For 6 crystals that contain sulfur, transverse speed of sound, elastic constant C13 and Young's modulus were calculated with PET-OMat-S+D3(BJ) using UPET. The results are tabulated below. The mean atomic mass column follows directly from each formula and was not calculated.

```
crystal            transverse speed of sound (km/s)  mean atomic mass (u)  C13 (GPa)  Young's modulus (GPa)
Ga4SeC2S (I-4)                                3.502                    52         75                    159
Cd2SeS (I-42d)                                1.714                    84         48                     42
Cd4TeSe2S (P-42m)                             1.554                    96         43                     36
Cd3TeSeS (P3m1)                               1.581                    96         36                     37
Cd3HgSe3S (R3m)                               1.519                   101         37                     38
Hg2SeS (P3m1)                                 1.385                   128         37                     40
```

Of the crystals listed, Ga4SeC2S has the highest elastic constant C13 (75 GPa) and Cd3TeSeS the lowest elastic constant C13 (36 GPa). In most cases, the elastic constant C13 decreases as the mean atomic mass increases. One exception is Cd3HgSe3S compared with Cd3TeSeS: its mean atomic mass is higher (101 u against 96 u), but its elastic constant C13 is higher (37 GPa against 36 GPa).